# The substitution energy and maximum gap near the Fermi level of point defects in crystals that contain hydrogen

The table lists 7 point defects in crystals that contain hydrogen with their substitution energy and maximum gap near the Fermi level. All values were calculated with PBE in GPAW.

```
crystal,crystal structure,defect,substitution energy (eV),max. gap near the Fermi level (eV)
RbNaH2O2,Pm,"P-doped, +1% biaxial strain in the (001) plane, cell of 36 atoms",4.202,1.585
NaTeHO4,P2_1/c,"Hg-doped, cell of 28 atoms",3.522,1.591
Ba3Na2SrLi2H12,P-4m2,"Hg-doped, cell of 40 atoms",3.268,1.644
RbLi2H3,P-3m1,"Zn-doped, cell of 24 atoms",1.688,1.988
LiH,rock salt,"Mn-doped, cell of 54 atoms",1.667,1.972
CaH2,Pnma,"Y-doped, cell of 24 atoms",0.471,2.847
MgH2SeO5,C2/c,"S-doped, cell of 36 atoms",-3.092,3.595
```

At the top of the range in maximum gap near the Fermi level is S-doped MgH2SeO5, with 3.595 eV. At the bottom is P-doped RbNaH2O2, with 1.585 eV. As a tendency, the substitution energy is lower in crystals whose maximum gap near the Fermi level is larger. Zn-doped RbLi2H3 and Mn-doped LiH break the tendency. With 1.988 eV, Zn-doped RbLi2H3 has a larger maximum gap near the Fermi level than Mn-doped LiH, which has 1.972 eV. Yet the substitution energy of Zn-doped RbLi2H3, 1.688 eV, is higher than that of Mn-doped LiH, 1.667 eV.

Each defect is neutral. Its energy is given for atoms exchanged with the pure elements.